## Lattice parameter b, shear modulus and bulk modulus, calculated for crystals of space group Immm that contain iridium

Below are 8 crystals of space group Immm that contain iridium with their lattice parameter b, shear modulus and bulk modulus. All values were calculated with MACE-MPA-0 using MACE.

```
crystal	b (Å)	shear modulus (GPa)	bulk modulus (GPa)
Ir3WO8	6.50	80	257.50
Ir3RuO8	6.44	84	255.96
Ir3SiO8	6.40	68	255.90
IrRu3O8	6.51	79	240.84
Ir3SnO8	6.56	79	218.57
Au3Ir2	4.16	45	184.76
NiIr2Si6	5.63	35	174.46
Co2IrSi6	5.62	45	171.20
```

Where the bulk modulus is higher, the shear modulus is mostly higher too. Ir3SiO8 and Ir3SnO8 run against this: Ir3SiO8 has the higher bulk modulus (255.90 GPa against 218.57 GPa), yet its shear modulus is lower, 68 GPa against 79 GPa. The highest shear modulus belongs to Ir3RuO8 and the lowest shear modulus to NiIr2Si6.